**Computed lattice parameter a and density for crystals of space group P3m1 that contain nitrogen**

The table holds 9 crystals of space group P3m1 that contain nitrogen. It lists their lattice parameter a and density. CP2K 2026.2 was used to compute these with PBE+D3(BJ). The mean atomic mass does not come from the calculations. The formula fixes it.

```
crystal    a (Å)  mean atomic mass (u)  density (g/cm³)
ZnSiN2      3.05                  30.4             4.79
GaAlN2      3.15                  31.2             4.69
AlGa2N3     3.17                  34.7             5.13
ZnGeN2      3.20                  41.5             5.82
AlIn3N4     3.45                  53.4             6.10
InTlSbN     3.48                 113.7             7.91
GaIn2AsN2   3.68                  67.0             6.16
ZnHgNCl     3.82                  78.9             6.16
GaInSbN     3.91                  80.1             6.04
```

Of all crystals here, GaInSbN has the largest lattice parameter a. Its value is 3.91 Å. The smallest lattice parameter a is that of ZnSiN2, at 3.05 Å. The lattice parameter a mostly grows with the mean atomic mass. A few crystals may break this pattern. InTlSbN and ZnHgNCl go against this tendency. InTlSbN has the higher mean atomic mass, 113.7 u against 78.9 u. Yet its lattice parameter a is smaller, 3.48 Å against 3.82 Å. Split the table by whether the crystals contain indium. The 4 that do have a mean lattice parameter a of 3.63 Å. The rest have 3.28 Å.